**How films that contain germanium compare in density of states near the Fermi level and work function**

For 11 films that contain germanium, we calculate the density of states near the Fermi level and work function with LDA, running the calculations in VASP 6.6.1, and collect the results in the table below. We take the structures as relaxed with PBE and do not relax them again.

\begin{tabular}{lrrrr}
\hline
crystal & crystal structure & film & DOS within 0.2 eV of the Fermi level (states/eV per atom) & work function (eV) \\
\hline
LiMgAgGe(110) & – & 9 Å, Mg at the surface & 0.2 & 3.9 \\
CaBe2Ge2(100) & P4/nmm & 10.1 Å & 0.4 & 4.3 \\
TiMoSi2Ge2(110) & F222 & 6.3 Å & 0.7 & 4.5 \\
LiAg2Ge(110) & Heusler & 11.4 Å & 0.2 & 4.5 \\
MoGe(10-10) & P6/mmm & 15.6 Å & 0.7 & 4.5 \\
Mn2SiGe(100) & P2\_1 & 4.6 Å & 0.8 & 4.6 \\
PdGe(001) & Pnma & 6.3 Å & 0.5 & 4.7 \\
NiPdGe2(100) & Pmn2\_1 & 7.1 Å & 0.5 & 4.8 \\
Ni2SiGe(010) & P2\_1/m & 6.8 Å & 0.4 & 4.9 \\
Pt2SiGe(010) & P2\_1/m & 7.3 Å & 0.4 & 5.0 \\
PtIrGe2(010) & Pmc2\_1 & 18.8 Å & 0.2 & 5.1 \\
\hline
\end{tabular}

The largest work function belongs to PtIrGe2(010) (5.1 eV) and the smallest to LiMgAgGe(110) (3.9 eV). The work function and the density of states near the Fermi level show no clear relation in this table.